Computed formation energy and net spin moment per atom for crystals that contain iridium

The data set covers 9 crystals that contain iridium. For each of them it gives the formation energy and net spin moment per atom, calculated with PBE+U using VASP 6.6.1.

\begin{tabular}{lrrr}
\hline
crystal & structure & formation energy (eV/atom) & net moment per atom (μB) \\
\hline
Gd2Au2Ir15 & R-3m & -0.075 & 0.73 \\
GdZn6Cu2Ir4 & Immm & -0.271 & 0.55 \\
Gd2Ir5B4 & Pbam & -0.454 & 1.28 \\
CoPt2IrO6 & Cmmm & -1.014 & 0.34 \\
MgNi3Ir4O12 & Im-3 & -1.191 & 0.40 \\
MnIr3O4F6 & Fm-3m & -1.252 & 0.36 \\
Ca3NiIrO6 & R-3c & -2.345 & 0.09 \\
Sr3FeIrO6 & R-3c & -2.388 & 0.00 \\
Ba3MnIrO6 & R-3c & -2.432 & 0.36 \\
\hline
\end{tabular}

Crystals with a larger net spin moment per atom mostly have a higher formation energy as well, though the rule does not hold for every pair. Not every pair follows this. Ba3MnIrO6 has a larger net spin moment per atom than Ca3NiIrO6, 0.36 μB against 0.09 μB, yet its formation energy is lower: -2.432 eV/atom against -2.345 eV/atom. At the top end of the formation energy range stands Gd2Au2Ir15 with -0.075 eV/atom. The bottom end is Ba3MnIrO6 with -2.432 eV/atom. Of the entries, 6 contain oxygen. Their mean formation energy is -1.770 eV/atom, while the remaining crystals average -0.267 eV/atom.